## Crystals that contain phosphorus: elastic constant C44, elastic constant C13, elastic constant C11 and shear modulus

For 17 crystals that contain phosphorus, the following table gives the elastic constant C44, elastic constant C13, elastic constant C11 and shear modulus as calculated with PET-OMat-S in UPET. Calculations of this kind do not show whether all of these crystals can be made, and some of them exist only on paper.

```
crystal,structure,C44 (GPa),C13 (GPa),C11 (GPa),shear modulus (GPa)
Ba3NaP,P6_3/mmc,1.35,3.2,17.8,3.8
Li2FeP2Te6,P312,5.48,6.7,65.9,12.4
VPO4,I-4,5.32,9.4,35.9,8.8
Al2In4Sb3P3,P3m1,24.04,26.5,88.0,26.6
Ca4P2O,I4/mmm,41.48,30.7,134.4,44.3
In2SbP,R-3m,22.96,37.0,81.7,18.5
AlBPN,P3m1,65.00,50.0,333.6,102.6
AlGa2B2P5,R3m,54.09,51.9,175.6,61.2
Al2GaP3,I-4m2,61.39,57.2,152.4,48.1
Ni2PBr,P-4m2,6.07,67.5,100.4,13.6
Ti2AlNi2P,R3m,78.58,84.8,239.9,78.1
Al2Ni3P,R-3m,43.60,102.0,233.7,57.5
TiMnP2,P-3m1,135.19,104.4,183.8,83.8
TiTaMoP3,P3m1,161.19,132.7,251.8,109.2
Ru4SbP,P4mm,31.32,143.5,281.3,58.7
Cr3P,I-42m,106.60,144.7,319.7,98.1
ZnCo6P4,P-6m2,74.99,146.9,332.5,82.8
```

The shear modulus ranges from 3.8 GPa for Ba3NaP to 109.2 GPa for TiTaMoP3. On the whole, the shear modulus rises with the elastic constant C44, with some exceptions. An exception is Al2GaP3: its elastic constant C44 of 61.39 GPa is higher than that of Ru4SbP (31.32 GPa), while its shear modulus of 48.1 GPa is lower than that of Ru4SbP (58.7 GPa). The mean shear modulus is 90.4 GPa among the 3 crystals that contain titanium and 45.5 GPa among the others.